### Table of electronic permittivity and Debye temperature for crystals of space group P2

The following table gives calculated values of electronic permittivity and Debye temperature for 9 crystals of space group P2. All calculations used PBE and were run in VASP.

| crystal | electronic relative permittivity | elastic Debye temperature (K) |
|---|---|---|
| Zr3HfO8 | 4.97 | 472.4 |
| SnSiO4 | 2.95 | 287.8 |
| ZrHfTiGeO8 | 4.82 | 423.4 |
| HfSiGeSnO8 | 4.56 | 563.0 |
| MgZnW2O8 | 4.81 | 406.5 |
| Sc2TaNbO8 | 5.25 | 505.2 |
| HfSiGe2O8 | 4.55 | 553.1 |
| Hf2SiSnO8 | 4.48 | 490.1 |
| SiGe2SnO8 | 4.48 | 671.4 |

At one end of the electronic permittivity range stands Sc2TaNbO8 with 5.25. At the other end stands SnSiO4 with 2.95. Within this set, the Debye temperature does not follow the electronic permittivity in any clear way. Whether every crystal in the list can be made is not decided by such calculations. Some of them are purely hypothetical.